A table of volume per atom, density and density of states near the Fermi level for crystals that contain germanium

Here we look at 7 crystals that contain germanium. For each one, the table gives the volume per atom, density and density of states near the Fermi level as calculated with MS2 using GPAW.

```
crystal,volume per atom (Å³),density (g/cm³),DOS within 0.2 eV of the Fermi level (states/eV per atom)
Si3Ge2C (Imm2),16.98,3.94,0.05
Ge5Sn (P3m1),24.69,5.40,0.03
Ge5C (P3m1),19.18,5.41,0.07
GePb (zinc blende),31.14,7.46,0.15
CoNi2Ge6 (I4/mmm),14.81,7.63,0.30
Mn3Ge (Cu3Au type),12.11,8.14,1.16
Cu2AgGe (Heusler),13.90,9.19,0.23
```

As a general pattern, the density of states near the Fermi level tends to be higher where the density is higher. Some crystals may not follow it. Looking closely, Ge5Sn and Si3Ge2C do not fit the pattern. The density is 5.40 g/cm³ for Ge5Sn and 3.94 g/cm³ for Si3Ge2C, while the density of states near the Fermi level is 0.03 states/eV per atom for Ge5Sn and 0.05 states/eV per atom for Si3Ge2C, so the density of states near the Fermi level of Ge5Sn is lower.